## Values of effective electron mass and minimum direct gap calculated for crystals of three elements

The 12 crystals of three elements in the table were treated with BLYP in SIESTA 5.4.2, and their effective electron mass and minimum direct gap are given as calculated. Geometries come from a separate, earlier relaxation with PBE. The mean atomic mass is independent of the calculations, being determined by the formula.

```
crystal           electron mass (mₑ)  mean atomic mass (u)  minimum direct gap (eV)
HfPb3F10 (Pmmm)                  0.5                    71                     3.54
Lu2Ge2O5 (P-3m1)                 0.4                    64                     1.14
TaSbO5 (Pm)                      0.4                    55                     1.37
Zr3Sn3N8 (R3)                    0.3                    53                     1.18
HfSn3F10 (Pmmm)                  0.5                    52                     2.57
Rb3As5O9 (P31m)                  0.6                    46                     3.16
Zn4CdO5 (R3m)                    0.1                    45                     0.32
Zr3Ge3N8 (R3)                    0.4                    43                     1.29
HfGe3F10 (Pmmm)                  0.6                    42                     3.09
K3As5O9 (P31m)                   0.7                    37                     3.12
Al4P3N (R3m)                     0.2                    27                     0.53
Sc3B5N8 (C2)                     1.1                    19                     2.75
```

Crystals with a larger minimum direct gap tend to have a larger effective electron mass as well. One departure from this trend concerns HfPb3F10 and Sc3B5N8. Although the minimum direct gap of HfPb3F10 is larger (3.54 eV versus 2.75 eV), its effective electron mass is smaller (0.5 mₑ versus 1.1 mₑ). Splitting the table into the 3 crystals that contain hafnium and the rest gives a mean minimum direct gap of 3.07 eV for the first group and 1.65 eV for the second. HfPb3F10 has the largest minimum direct gap in the table, at 3.54 eV, and Zn4CdO5 the smallest, at 0.32 eV.